The table below contains 17 films that contain hafnium. For each of them it gives the surface energy and work function, which were calculated with r2SCAN using VASP.

| crystal | crystal structure | film | surface energy (J/m²) | work function (eV) |
|---|---|---|---|---|
| HfTiSi2Ge2(110) | F222 | 6.4 Å | 1.54 | 4.71 |
| HfSiSe(100) | P4/nmm | 9.0 Å | 1.71 | 4.68 |
| HfRh3(111) | Cu3Au type | 11.2 Å | 2.31 | 4.53 |
| HfNiGe2(100) | Pmn2_1 | 5.8 Å | 1.38 | 4.24 |
| HfTiMo2Si4(100) | C2/m | 18.8 Å | 2.22 | 3.90 |
| Zr5HfAgAu2(100) | Fmm2 | 6.9 Å | 1.83 | 3.81 |
| HfCr2(10-10) | P6_3/mmc | 4.3 Å | 2.75 | 3.57 |
| ZrHf2CN(11-20) | R3m | 4.9 Å | 2.77 | 3.44 |
| BaHfAs2(11-20) | R-3m | 6.0 Å | 0.93 | 3.37 |
| HfTaNbC3(010) | Imm2 | 11.2 Å | 1.74 | 3.34 |
| Hf3N2(11-20) | R-3m | 9.6 Å | 2.69 | 3.20 |
| HfAl(110) | Cmcm | 9.3 Å | 2.30 | 3.12 |
| HfTiNbN3(11-20) | P3m1 | 9.3 Å | 2.56 | 3.12 |
| HfTa2C3(010) | Immm | 4.5 Å | 1.94 | 3.04 |
| Hf2Si(100) | I4/mcm | 6.5 Å | 2.79 | 2.89 |
| Hf4N3(100) | I4/mmm | 11.2 Å | 1.73 | 2.79 |
| HfN(001) | rock salt | 11.2 Å | 1.64 | 2.09 |

The largest work function in the table belongs to HfTiSi2Ge2(110), at 4.71 eV. The smallest belongs to HfN(001), at 2.09 eV. Knowing the surface energy of a crystal in this set does not tell you much about its work function. Although HfRh3(111) and HfAl(110) are almost equal in surface energy (2.31 J/m² against 2.30 J/m²), the work function of HfRh3(111) is 4.53 eV and that of HfAl(110) is 3.12 eV. For the 5 crystals in the table that contain nitrogen, the work function averages 2.93 eV, while the remaining crystals average 3.77 eV.